**Crystals that contain oxygen: volume per atom and band gap**

For 8 crystals that contain oxygen we now have volume per atom and band gap, calculated at the PBEsol level in GPAW. They are all in the table.

| crystal | structure | volume per atom (Å³) | band gap (eV) |
|---|---|---|---|
| Ge6O | P-31m | 16.9 | 0.0 |
| LuBi2IO4 | P4/mmm | 17.7 | 1.4 |
| CaMgSnO4 | I4mm | 13.1 | 2.1 |
| BaO | NiAs type | 20.2 | 2.3 |
| NbAlO4 | Pmn2_1 | 13.1 | 2.6 |
| TiSn2O6 | C2 | 12.8 | 2.8 |
| TiO2 | P6_422 | 19.7 | 3.4 |
| SiO2 | R32 | 16.3 | 5.6 |

BaO comes out with the largest volume per atom, 20.2 Å³. The smallest volume per atom belongs to TiSn2O6, at 12.8 Å³. We see no clear connection between volume per atom and band gap for these crystals.